Each of the 13 crystals of space group Imm2 below is given with its effective electron mass and heat capacity at 300 K. These were calculated with PBEsol in VASP.

| crystal | electron mass (mₑ) | isobaric heat capacity at 300 K (J/(K·mol of atoms)) |
|---|---|---|
| Al2InSb3 | 0.054 | 23.3 |
| AlGaInAs3 | 0.037 | 23.1 |
| MgCd2S3 | 0.176 | 22.8 |
| Al2InAs3 | 0.072 | 22.7 |
| Al3Sb2P | 0.355 | 22.2 |
| AlIn2P3 | 0.105 | 22.0 |
| SiGe | 0.255 | 21.7 |
| Sc3AlN4 | 0.439 | 18.4 |
| B3Sb2As | 0.297 | 18.3 |
| Mg4H3F5 | 0.637 | 17.1 |
| Mg4H5F3 | 0.512 | 15.0 |
| B3P2N | 0.381 | 13.6 |
| B3PN2 | 0.289 | 11.5 |

At 23.3 J/(K·mol of atoms), the heat capacity at 300 K of Al2InSb3 is the highest here. The heat capacity at 300 K of B3PN2, 11.5 J/(K·mol of atoms), is the lowest. Crystals with a higher heat capacity at 300 K mostly have a smaller effective electron mass. An exception is Sc3AlN4. It has a higher heat capacity at 300 K than B3PN2 (18.4 J/(K·mol of atoms) and 11.5 J/(K·mol of atoms)), yet a larger effective electron mass (0.439 mₑ and 0.289 mₑ). Compare Al3Sb2P and AlIn2P3. Their heat capacity at 300 K is almost equal (22.2 J/(K·mol of atoms) and 22.0 J/(K·mol of atoms)), but their effective electron mass is not (0.355 mₑ and 0.105 mₑ).